# Crystals of space group Pm, with calculated Debye temperature, longitudinal speed of sound, Poisson's ratio and mean nearest-neighbour distance

The table below gives Debye temperature, longitudinal speed of sound, Poisson's ratio and mean nearest-neighbour distance for 12 crystals of space group Pm, calculated with MACE-MPA-0 using MACE.

```
crystal	elastic Debye temperature (K)	longitudinal speed of sound (km/s)	Poisson's ratio	mean nearest-neighbour distance (Å)
Zn3Ag3Sn2	144.1	2.87	0.404	2.78
La3TiO6	331.4	5.13	0.350	2.22
ZnCd2HgSe4	175.6	3.29	0.343	2.60
Ta4NbV3C4	418.2	5.80	0.327	2.10
In3SbAsP	207.4	3.83	0.327	2.66
Hf2GeN4	297.7	4.29	0.321	1.96
Ni2Pt2Si3Ge	360.8	5.03	0.315	2.39
Ga3In5Sb4P4	233.4	4.10	0.311	2.58
Ga2B2SbAsN2	354.9	4.89	0.306	1.82
Ni3IrSi2Ge2	394.1	5.30	0.302	2.34
TiSbTe2Se2	126.2	2.13	0.270	2.68
TiSi2GeO8	914.2	9.74	0.227	1.83
```

Of the crystals listed, Zn3Ag3Sn2 has the largest mean nearest-neighbour distance (2.78 Å) and Ga2B2SbAsN2 the smallest (1.82 Å). Across the table, a higher Debye temperature tends to go with a smaller mean nearest-neighbour distance. Ta4NbV3C4 and Ga2B2SbAsN2 go against this tendency. Ta4NbV3C4 has the higher Debye temperature of the two (418.2 K against 354.9 K), yet its mean nearest-neighbour distance (2.10 Å) is larger than that of Ga2B2SbAsN2 (1.82 Å). Ni2Pt2Si3Ge (360.8 K) and Ga2B2SbAsN2 (354.9 K) are close in Debye temperature, but their mean nearest-neighbour distances differ clearly, at 2.39 Å and 1.82 Å.

Keep in mind that these calculations say nothing about whether each crystal can be made. Some have never been made and exist only on paper.